Band gaps in a set of crystals that contain calcium

For 9 crystals that contain calcium, the band gaps were calculated with PW91, using GPAW 26.7.0, and are listed in the table. The crystal structures had been relaxed with PBEsol before these calculations. The mean atomic mass comes from the formula of each crystal rather than from the calculations.

```
crystal,structure,mean atomic mass (u),band gap (eV)
CaNbO3,cubic perovskite,36,0.00
SrCaW2O6,P4/mmm,59,0.00
CaMn2AsP,I4mm,51,0.00
CaCr2AsP,I4mm,50,0.00
CaZnCd2O4,P3m1,49,0.50
Ca2TiSiO6,P4/mmm,25,1.83
Ca2TiGeO6,P4/mmm,30,1.97
BaCaTi2O6,Amm2,37,2.11
CaHf2PbO6,P4/mmm,70,3.07
```

Knowing the band gap of a crystal here says little about its mean atomic mass. On average, the band gap is 1.97 eV for the 3 crystals that contain titanium, and 0.59 eV for the rest.